Listed below are the calculated Young's modulus, volume per atom and density of 13 crystals of space group I4mm that contain phosphorus. The calculations were done with PET-OMat-S in UPET 0.3.1. Unlike the other columns, the mean atomic mass does not come from the calculations but simply from the formula.

\begin{tabular}{lrrrr}
\hline
crystal & mean atomic mass (u) & Young's modulus (GPa) & volume per atom (Å³) & density (g/cm³) \\
\hline
Li3Be4AgP4 & 24 & 88.43 & 13.425 & 2.98 \\
CsRbTi4P2C2 & 50 & 37.87 & 24.425 & 3.37 \\
Li4Fe4SbAsP2 & 42 & 82.85 & 14.733 & 4.79 \\
Sr4Sn2BiSbP4 & 87 & 52.39 & 29.729 & 4.85 \\
AlIn2SbP2 & 73 & 71.26 & 23.682 & 5.15 \\
Ti2V2Si4As3P & 47 & 234.42 & 14.940 & 5.24 \\
CaFe2AsP & 52 & 147.52 & 15.540 & 5.51 \\
Nb2V2Si4As3P & 55 & 257.78 & 15.196 & 5.97 \\
BaFe2AsP & 71 & 111.89 & 19.183 & 6.14 \\
BaNi2AsP & 72 & 75.66 & 19.465 & 6.15 \\
SrAg2BiP & 109 & 44.59 & 24.762 & 7.29 \\
Ta2V2Si4As3P & 69 & 267.65 & 15.130 & 7.61 \\
Hf4Si4P2ICl & 88 & 164.73 & 18.167 & 8.00 \\
\hline
\end{tabular}

Looking down the table, one sees that the Young's modulus mostly runs opposite to the volume per atom: crystals with a larger volume per atom usually have a lower Young's modulus. The trend does not hold for Nb2V2Si4As3P and Li3Be4AgP4. Although Nb2V2Si4As3P has the larger volume per atom of the two (15.196 Å³ against 13.425 Å³), its Young's modulus is higher than that of Li3Be4AgP4 (257.78 GPa against 88.43 GPa). The 3 crystals that contain vanadium have a mean Young's modulus of 253.28 GPa, compared with 87.72 GPa for the remaining crystals. The highest Young's modulus in the table belongs to Ta2V2Si4As3P, with 267.65 GPa, and the lowest Young's modulus to CsRbTi4P2C2, with 37.87 GPa.